# Point defects in crystals that contain arsenic: gap between filled and empty levels and maximum atomic spin moment

Values of gap between filled and empty levels and maximum atomic spin moment for 6 point defects in crystals that contain arsenic are given below. They were computed with GPAW using HSE06@PBE. All structures had been relaxed beforehand using PBE.

```
crystal    crystal structure                               defect  gap between filled and empty levels (eV)  max. spin moment of an atom (μB)
GaInAsP                   Cm     P interstitial, cell of 37 atoms                                      0.73                              0.13
MgAs2H4O8                P-1           Si-doped, cell of 30 atoms                                      0.94                              0.19
K4ZnAs2                 R-3m  As-on-Zn antisite, cell of 28 atoms                                      0.96                              0.13
Li2BiAsO6                 R3    Bi interstitial, cell of 41 atoms                                      1.08                              0.15
Cd2As2O7                C2/m            N-doped, cell of 33 atoms                                      2.08                              0.26
KAs4ClO6              P6/mmm           Si-doped, cell of 36 atoms                                      2.80                              0.26
```

The largest gap between filled and empty levels in the table is that of Si-doped KAs4ClO6 (2.80 eV), the smallest that of the P interstitial in GaInAsP (0.73 eV). Crystals with a larger gap between filled and empty levels tend to have a larger maximum atomic spin moment. The As-on-Zn antisite in K4ZnAs2 departs from the tendency relative to Si-doped MgAs2H4O8: gap between filled and empty levels 0.96 eV against 0.94 eV, maximum atomic spin moment 0.13 μB against 0.19 μB. Its maximum atomic spin moment is thus smaller although its gap between filled and empty levels is larger.